Here we collect 12 point defects in crystals that contain iron and their distance to the site's neighbours and change in volume per atom. Every value was calculated with SevenNet-0, using SevenNet.

```
crystal    crystal structure                      defect  mean distance to neighbours (Å)  change in volume (%)
GeFe2O4               spinel  Ga-doped, cell of 28 atoms                             1.89                −0.660
FePO4                 P2_1/c  Co-doped, cell of 24 atoms                             1.97                −0.327
ScFeBi2O6                 R3  Sn-doped, cell of 40 atoms                             2.09                 1.300
FeCoB                   Fmmm                     12.5% C                             2.14                 0.572
FeCo                    R-3m  Cu-doped, cell of 32 atoms                             2.52                −0.963
Fe2Co3Ni3               P4mm                    16.7% Zn                             2.55                 2.395
LuFe2            cubic Laves                      25% Cu                             2.57                 0.518
V6FeNi                  Pm-3  Cr-doped, cell of 32 atoms                             2.62                 0.385
BaAl9Fe2              P6/mmm                      25% Au                             2.64                 3.004
Fe3CoNi2                P3m1                    16.7% Pt                             2.65                 3.036
Fe2W                P6_3/mmc                      25% Hf                             2.83                 4.274
NbFe2               P6_3/mmc                      25% Hf                             2.88                 2.744
```

In terms of change in volume per atom, Cu-doped FeCo sits at the low end with −0.963 % and Fe2W with 25% Hf at the high end with 4.274 %. On the whole, the change in volume per atom and the distance to the site's neighbours go up together: a larger change in volume per atom tends to come with a larger distance to the site's neighbours.

Sn-doped ScFeBi2O6 and Cr-doped V6FeNi go the other way. Although the change in volume per atom of Sn-doped ScFeBi2O6 (1.300 %) is larger than that of Cr-doped V6FeNi (0.385 %), the distance to the site's neighbours of Sn-doped ScFeBi2O6 (2.09 Å) is smaller than that of Cr-doped V6FeNi (2.62 Å). The mean change in volume per atom is 0.104 % for the 3 crystals that contain oxygen and 1.774 % for all other crystals in the table.